Below are volume per atom, Fermi velocity and density of 11 crystals of three elements. All values were calculated in VASP with PW91.

```
crystal	structure	volume per atom (Å³)	mean Fermi velocity (×10⁵ m/s)	density (g/cm³)
VCo2Si	Heusler	11.40	1.788	7.168
NbAlCo2	P4/mmm	13.22	2.452	7.465
Ti2CuRu	P4/mmm	14.60	2.598	7.402
Nb2CuRu	P4/mmm	15.85	3.185	9.180
WMoGe	R3m	16.22	3.561	12.030
TiNb2Re	P2/m	16.75	3.865	10.409
CaLiZn2	F-43m	19.30	4.403	3.824
RbTl2Bi	Heusler	35.67	5.644	8.184
CdPbSe2	P4/mmm	26.90	5.934	7.370
HfTiN2	P4/mmm	10.78	7.203	9.791
LiMg2Ag	Heusler	18.59	10.353	3.650
```

Of all entries, WMoGe has the highest density and LiMg2Ag the lowest density, at 12.030 g/cm³ and 3.650 g/cm³. No clear link between density and volume per atom appears in these data. Dividing the mean atomic mass in u by the volume per atom in Å³ and multiplying by 1.6605 gives the density in g/cm³. With density values of 7.402 g/cm³ and 7.370 g/cm³, Ti2CuRu and CdPbSe2 are close, yet their volume per atom differs clearly: 14.60 Å³ against 26.90 Å³. Volumes from PW91 tend to be slightly too large, which makes the densities slightly too low.